For 13 zinc-doped crystals that contain sulfur, the distance to the site's neighbours and substitution energy were calculated with PBEsol in VASP. The values are given below.

| crystal | crystal structure | defect | mean distance to neighbours (Å) | substitution energy (eV) |
|---|---|---|---|---|
| Cu10Hg2Sb4S13 | I-42m | Zn-doped, cell of 29 atoms | 2.3370 | -0.55 |
| Al2CdS4 | I-4 | Zn-doped, cell of 35 atoms | 2.3144 | 2.60 |
| CdSnS3 | R32 | Zn-doped, cell of 40 atoms | 2.5860 | -0.06 |
| CdHgSeS | R3m | Zn-doped, cell of 28 atoms | 2.4185 | -0.27 |
| CdS | rock salt | Zn-doped, cell of 32 atoms | 2.6249 | 0.13 |
| Cd3TeSeS | P3m1 | Zn-doped, cell of 36 atoms | 2.4795 | 0.07 |
| GaCo3SnS2 | R-3m | Zn-doped, cell of 28 atoms | 2.6802 | 0.53 |
| In3Bi3S8 | R-3m | Zn-doped, cell of 28 atoms | 2.5763 | -0.12 |
| Au3AsS3 | R3c | Zn-doped, cell of 28 atoms | 2.3148 | 0.42 |
| Cd2HgS3 | P3m1 | Zn-doped, cell of 36 atoms | 2.3504 | -1.19 |
| InAgS2 | I-42d | Zn-doped, cell of 32 atoms | 2.3689 | -0.27 |
| CdHgS2 | R3m | Zn-doped, cell of 28 atoms | 2.3413 | -1.22 |
| CdPbSeS | R3m | Zn-doped, cell of 28 atoms | 2.6558 | 0.25 |

The distance to the site's neighbours is of no clear help in judging the substitution energy for these crystals. For Zn-doped Al2CdS4 and Zn-doped Au3AsS3, the distances to the site's neighbours nearly coincide at 2.3144 Å and 2.3148 Å, whereas the substitution energy is 2.60 eV for Zn-doped Al2CdS4 and 0.42 eV for Zn-doped Au3AsS3. Split by whether they contain mercury, the crystals give mean substitution energies of -0.81 eV (4 crystals) and 0.39 eV (the rest). All defects were taken as neutral. Their energies refer to atoms exchanged with the pure elements.